**A look at crystals of space group Immm through their densities of states near the Fermi level**

None of the numbers in this table were measured. They are the densities of states near the Fermi level of 11 crystals of space group Immm, computed with PBE in ABINIT 10.8.3. Unlike the other columns, the mean atomic mass requires no calculation of the crystal. The formula alone fixes it.

| crystal | DOS within 0.2 eV of the Fermi level (states/eV per atom) | mean atomic mass (u) |
|---|---|---|
| CrMoB4 | 0.49 | 31.9 |
| Al2Ga | 0.40 | 41.2 |
| Zr2TiC3 | 0.15 | 44.4 |
| TiNb2C3 | 0.33 | 45.0 |
| Nb3B4 | 0.30 | 46.0 |
| Al2Sn | 0.45 | 57.6 |
| TiTa2C3 | 0.31 | 74.3 |
| Al2Pb | 0.48 | 87.1 |
| CdAg2 | 0.30 | 109.4 |
| VPt2 | 0.72 | 147.0 |
| Ba3SrBi2 | 0.48 | 152.9 |

The density of states near the Fermi level ranges from 0.15 states/eV per atom for Zr2TiC3 up to 0.72 states/eV per atom for VPt2. The density of states near the Fermi level does not appear to follow the mean atomic mass in any clear way for this set of crystals. If we separate the 3 crystals that contain carbon from the rest, the mean density of states near the Fermi level comes to 0.26 states/eV per atom for that group and 0.45 states/eV per atom for the others.